### Values of electron affinity, ionisation energy and minimum direct gap in films with (010) faces

All values in the table were calculated with PBE0@PBE using GPAW. They cover the electron affinity, ionisation energy and minimum direct gap of 13 films with (010) faces. Geometries were taken from a prior relaxation with PBEsol.

\begin{tabular}{lrrrrr}
\hline
crystal & crystal structure & film & electron affinity (eV) & ionisation energy (eV) & minimum direct gap (eV) \\
\hline
GeSnO4(010) & Cmmm & 13.1 Å & 5.96 & 9.2 & 3.31 \\
Al2In2As3P(010) & Cm & 6.2 Å & 4.31 & 5.9 & 1.75 \\
AlGaIn3As5(010) & Cm & 6.3 Å & 4.21 & 5.7 & 1.71 \\
Al4AsP3(010) & Cm & 9.8 Å & 4.18 & 6.4 & 2.51 \\
GaIn2As2P(010) & Cm & 6.2 Å & 4.07 & 5.8 & 2.17 \\
Ta2O5(010) & Cmmm & 19.5 Å & 3.77 & 7.2 & 4.44 \\
AlInAsP(010) & Pm & 18.4 Å & 3.68 & 5.9 & 2.61 \\
CsI3(010) & Pnma & 6.8 Å & 3.28 & 6.8 & 3.56 \\
MgZn3O4(010) & Cm & 4.9 Å & 3.27 & 7.7 & 4.41 \\
SiGeN2O(010) & Cc & 11.3 Å & 3.25 & 7.9 & 4.68 \\
Si5Ge(010) & Imm2 & 11.6 Å, H-capped & 3.06 & 5.2 & 2.19 \\
Si2N2O(010) & Cmc2\_1 & 5.5 Å & 2.85 & 7.7 & 4.98 \\
Zn2SeS(010) & Cm & 5.8 Å & 2.80 & 7.1 & 4.30 \\
\hline
\end{tabular}

Si2N2O(010) marks the upper end of the minimum direct gap range with 4.98 eV, and AlGaIn3As5(010) the lower end with 1.71 eV. The ionisation energy follows the minimum direct gap in most cases: a larger minimum direct gap, a higher ionisation energy. Ta2O5(010) and GeSnO4(010) do not follow this: Ta2O5(010) has the larger minimum direct gap (4.44 eV against 3.31 eV), but its ionisation energy is lower (7.2 eV against 9.2 eV).